**Computed mean nearest-neighbour distance and surface energy of films with (11-20) faces**

Here are 9 films with (11-20) faces with their mean nearest-neighbour distance and surface energy, calculated with MACE-MPA-0 using MACE 0.3.16.

\begin{tabular}{lrrrr}
\hline
crystal & crystal structure & film & mean nearest-neighbour distance (Å) & surface energy (J/m²) \\
\hline
Al2GaAs3(11-20) & P3m1 & 6.0 Å & 2.45 & 0.6 \\
ScTe(11-20) & NiAs type & 10.1 Å & 2.88 & 0.7 \\
ScInCdO4(11-20) & R3m & 8.7 Å & 2.11 & 0.9 \\
YAl3N4(11-20) & P3m1 & 8.2 Å & 1.91 & 1.0 \\
Al2NiAg(11-20) & R3m & 5.7 Å & 2.51 & 1.1 \\
Co3Ge2(11-20) & P-6m2 & 5.9 Å & 2.38 & 1.4 \\
VGaC2(11-20) & R3m & 6.5 Å & 1.87 & 1.7 \\
CoPt(11-20) & WC type & 8.0 Å & 2.49 & 2.0 \\
FeNi(11-20) & WC type & 8.8 Å & 2.45 & 2.6 \\
\hline
\end{tabular}

Between the surface energy and the mean nearest-neighbour distance there is no clear connection in these results.